Let us work through a set of 7 films with (110) faces. Their work function, surface energy and mean nearest-neighbour distance were calculated with the unnamed plane-wave code at the PBEsol level and are listed below.

| crystal | crystal structure | film | work function (eV) | surface energy (J/m²) | mean nearest-neighbour distance (Å) |
|---|---|---|---|---|---|
| Li(110) | bcc | 9.7 Å | 3.324 | 0.515 | 2.9000 |
| TiPdSi(110) | half-Heusler | 6.2 Å | 4.199 | 2.240 | 2.4489 |
| Ti2GaPt2Sb(110) | I-42d | 6.4 Å | 4.287 | 1.838 | 2.5376 |
| Cs2Pt3Se2S2(110) | Fmm2 | 8.4 Å | 4.181 | 0.842 | 2.5949 |
| Al2RhRu(110) | P4/mmm | 6.3 Å | 4.811 | 2.460 | 2.5471 |
| Zn2NiCu(110) | Pmmm | 8.4 Å | 4.838 | 1.464 | 2.4899 |
| Mg2Ge(110) | antifluorite | 6.7 Å | 4.121 | 0.905 | 2.7285 |

In most rows, the mean nearest-neighbour distance is smaller when the work function is larger. This is a tendency rather than a strict rule. A departure from this is found for Al2RhRu(110) and TiPdSi(110). Although the work function of Al2RhRu(110) is larger (4.811 eV versus 4.199 eV), its mean nearest-neighbour distance is larger (2.5471 Å versus 2.4489 Å). The mean nearest-neighbour distance ranges from 2.4489 Å for TiPdSi(110) up to 2.9000 Å for Li(110).